Computed volume per atom and formation energy of crystals that contain boron

Below are 8 crystals that contain boron with their volume per atom and formation energy. All values are calculated: SevenNet-l3i5, run in SevenNet 0.13.0.

```
crystal,structure,volume per atom (Å³),formation energy (eV/atom)
GaBSbN,R3m,15.106,0.02
LaCo2B2,I4/mmm,13.320,-0.51
W2B,I4/mcm,12.494,-0.30
AlIn2BN4,Cm,11.877,-0.27
BP,rock salt,10.657,0.77
MnFeMo4B4,P4/m,10.536,-0.45
Fe4B3,C2/c,8.592,-0.37
CoNi2B3,Amm2,7.998,-0.30
```

The volume per atom ranges from 7.998 Å³ for CoNi2B3 to 15.106 Å³ for GaBSbN. The formation energy does not track the volume per atom here, as far as I can see. Compare BP and MnFeMo4B4: volume per atom 10.657 Å³ and 10.536 Å³, nearly equal. Formation energy 0.77 eV/atom and -0.45 eV/atom, clearly apart.